# Energy above the bulk and work function for sheets that contain molybdenum

Listed below are 11 sheets that contain molybdenum with their energy above the bulk and work function. All values were calculated with rev-vdW-DF2, using Quantum ESPRESSO.

```
crystal               form  energy above the bulk (J/m²)  work function (eV)
MoTe2         single layer                          0.36               4.692
NbMoS4            2 layers                          0.47               6.273
ReMoS4            2 layers                          0.43               4.658
ReMoSe4           2 layers                          0.38               4.527
TaMoO4            2 layers                          0.34               7.505
VMoTe4            2 layers                          0.43               5.146
CoMoSe2S2         2 layers                          0.46               5.048
ZrMoTe2Se2    single layer                          0.37               4.976
TiMoTe4       single layer                          0.41               5.236
VWMoS6        single layer                          0.44               5.989
Ti2MoSn2Se10  single layer                          0.36               5.645
```

The energy above the bulk ranges from 0.34 J/m² for TaMoO4 to 0.47 J/m² for NbMoS4. In this set, the work function does not follow the energy above the bulk in any clear way. Mean energy above the bulk: 0.45 J/m² for the 4 crystals that contain sulfur, 0.38 J/m² for the rest.